The table below lists the volume per atom, elastic constant C13 and elastic constant C11 of 9 crystals of space group P6_3/mmc, which I calculated with MACE-MPA-0 in MACE.

```
crystal,volume per atom (Å³),C13 (GPa),C11 (GPa)
Nb2Hg,18.8,91,218.47
GaInO3,12.0,111,246.08
Nb2SbC,16.1,157,276.22
MgCu2Sn,16.8,35,102.34
LaLuO3,16.2,76,198.76
GaInS3,21.5,46,111.98
GaInSe3,25.6,31,70.52
Ti4Al3C6,10.8,122,435.54
ScInO3,13.2,81,229.18
```

The lowest elastic constant C11 in this set is that of GaInSe3 (70.52 GPa), and the highest is that of Ti4Al3C6 (435.54 GPa). In general, the elastic constant C13 is higher where the elastic constant C11 is higher, though not in every case.

The tendency does not hold for Ti4Al3C6 and Nb2SbC. The elastic constant C11 of Ti4Al3C6 is higher (435.54 GPa, against 276.22 GPa for Nb2SbC). Its elastic constant C13 is lower (122 GPa, against 157 GPa). The elastic constant C11 falls steadily as one element is replaced by the next heavier member of its group (GaInO3 246.08 GPa, GaInS3 111.98 GPa, GaInSe3 70.52 GPa). The mean elastic constant C11 is 142.86 GPa among the 3 crystals that contain gallium and 243.42 GPa among the others.